Each of the 7 crystals that contain nitrogen in the table has its minimum direct gap and effective hole mass from a calculation with LDA, run in ABINIT 10.8.3. The structures used here come from an earlier relaxation with PBEsol.

| crystal | structure | minimum direct gap (eV) | hole mass (mₑ) |
|---|---|---|---|
| ScAl2InN4 | P3m1 | 1.620 | 0.59 |
| InBN2 | P-4m2 | 0.894 | 0.33 |
| GaAlN2 | I-42d | 2.943 | 0.55 |
| BN | zinc blende | 8.788 | 0.53 |
| Cs2LiIrC6N6 | Fm-3m | 5.514 | 2.14 |
| YAl2InN4 | P3m1 | 1.378 | 0.49 |
| Ga3P2N | Cmc2_1 | 1.605 | 0.49 |

The largest effective hole mass belongs to Cs2LiIrC6N6 (2.14 mₑ), the smallest effective hole mass to InBN2 (0.33 mₑ). As a rule, though not without exceptions, a larger effective hole mass goes with a larger minimum direct gap in this table. Compare ScAl2InN4 with BN: a larger effective hole mass for ScAl2InN4 (0.59 mₑ against 0.53 mₑ) comes with a smaller minimum direct gap (1.620 eV against 8.788 eV).